### Calculated effective electron mass, effective hole mass and minimum direct gap for crystals of three elements

The table lists effective electron mass, effective hole mass and minimum direct gap for 12 crystals of three elements, calculated with PBEsol in Quantum ESPRESSO. The mean atomic mass is not a calculated result. It follows from the formula.

```
crystal,structure,mean atomic mass (u),electron mass (mₑ),hole mass (mₑ),minimum direct gap (eV)
MgSe2O5,C2/c,32.8,1.67,1.91,3.50
LaY3O6,Cm,50.2,1.04,1.03,4.18
YCO,C2/m,39.0,0.79,2.30,2.94
SrCa3O4,R-3m,34.0,0.54,0.82,3.65
LaY3O6,R3,50.2,0.54,1.77,4.46
Sc3BiN4,C2/m,50.0,0.53,0.41,1.32
Si5SnC6,P3m1,27.6,0.45,0.61,2.46
Ba2PbO4,Pbam,78.0,0.42,1.72,1.62
Sr2PbO4,Pbam,63.8,0.37,2.44,1.70
SiSn3O8,C2/m,42.7,0.22,1.47,1.37
Zn3Se2S,I-4m2,64.4,0.11,0.27,1.43
Zn5TeSe4,Imm2,77.0,0.09,0.23,0.88
```

MgSe2O5 has the largest effective electron mass (1.67 mₑ), Zn5TeSe4 the smallest (0.09 mₑ). As a rule, though not without exceptions, a crystal with a larger effective electron mass also has a larger minimum direct gap.

MgSe2O5 and LaY3O6 (R3) run against this: MgSe2O5 has the larger effective electron mass (1.67 mₑ against 0.54 mₑ), yet its minimum direct gap is smaller, 3.50 eV against 4.46 eV. Likewise, Sc3BiN4 has a larger effective electron mass than Sr2PbO4 (0.53 mₑ against 0.37 mₑ) while its minimum direct gap (1.32 eV) is smaller than that of Sr2PbO4 (1.70 eV). LaY3O6 (R3) and Sc3BiN4 have nearly the same effective electron mass (0.54 mₑ and 0.53 mₑ), but their minimum direct gap differs clearly: 4.46 eV against 1.32 eV. Mean effective electron mass: 0.70 mₑ for the 8 crystals that contain oxygen, 0.29 mₑ for the rest.